Effective hole mass, formation energy and effective electron mass of crystals that contain lithium

This page collects the calculated effective hole mass, formation energy and effective electron mass of 13 crystals that contain lithium, obtained with PBE in ABINIT 10.8.3. Whether every one of these crystals can actually be made is not settled by such calculations. Some exist only on paper.

\begin{tabular}{lrrrr}
\hline
crystal & structure & hole mass (mₑ) & formation energy (eV/atom) & electron mass (mₑ) \\
\hline
Na3Li3As2 & P3m1 & 0.29 & -0.4928 & 0.102 \\
Na3Li3P2 & P3m1 & 0.48 & -0.4454 & 0.163 \\
NaLi5Sb2 & P3m1 & 0.41 & -0.5893 & 0.321 \\
Li6AgBiO6 & R-3m & 1.79 & -1.4386 & 0.325 \\
LiGaS2 & R3m & 0.64 & -0.8609 & 0.375 \\
NaLiS2 & P6\_3/mmc & 0.76 & -0.8909 & 0.383 \\
CsLi6BiO6 & R-3m & 1.75 & -1.6390 & 0.438 \\
Li2Al2SiGe3O12 & P1 & 2.41 & -2.2157 & 0.450 \\
RbLi6BiO6 & R-3m & 1.76 & -1.6569 & 0.475 \\
Li4AgCl5 & I4/mmm & 0.60 & -1.5620 & 0.518 \\
Li4GeS3O & Cmc2\_1 & 0.86 & -1.2302 & 0.833 \\
LiYTeO & P3m1 & 0.35 & -1.8527 & 0.893 \\
LiV2HO6 & R3 & 2.54 & -1.8888 & 2.316 \\
\hline
\end{tabular}

At -0.4454 eV/atom, the formation energy of Na3Li3P2 is the highest in the table. At -2.2157 eV/atom, that of Li2Al2SiGe3O12 is the lowest. Effective electron mass and formation energy mostly run opposite: a larger effective electron mass usually comes with a lower formation energy.

One exception is Li4GeS3O compared with CsLi6BiO6: a larger effective electron mass (0.833 mₑ against 0.438 mₑ), but a higher formation energy (-1.2302 eV/atom against -1.6390 eV/atom). Mean formation energy: -0.6046 eV/atom for the 4 crystals that contain sodium, -1.5939 eV/atom for the others.